The table lists 9 single layers together with their ionisation energy, electron affinity, effective electron mass and minimum direct gap. All values were calculated with r2SCAN+D3(BJ) in VASP 6.6.1.

| crystal | ionisation energy (eV) | electron affinity (eV) | electron mass (mₑ) | minimum direct gap (eV) |
|---|---|---|---|---|
| YCl3 | 8.75 | 3.16 | 1.693 | 5.6 |
| ScSiSe3 | 6.49 | 4.86 | 0.601 | 1.7 |
| BiBr3 | 7.47 | 4.09 | 0.539 | 3.5 |
| MoSe2 | 5.55 | 3.98 | 0.504 | 1.6 |
| Cd2I3Cl | 6.63 | 3.92 | 0.465 | 2.7 |
| BiI3 | 6.76 | 3.84 | 0.436 | 3.1 |
| Cd3Br4Cl2 | 7.74 | 3.62 | 0.415 | 4.2 |
| MgZnI4 | 6.56 | 4.03 | 0.395 | 2.8 |
| ZrBrN | 6.71 | 4.46 | 0.339 | 2.3 |

The effective electron mass ranges from 0.339 mₑ for ZrBrN to 1.693 mₑ for YCl3. So YCl3 has the largest value, and ZrBrN has the smallest. Does the effective electron mass follow the minimum direct gap? For these crystals, no clear pattern emerges. Split the table into two groups. The 3 crystals that contain chlorine have a mean effective electron mass of 0.858 mₑ. The others have a mean of 0.469 mₑ.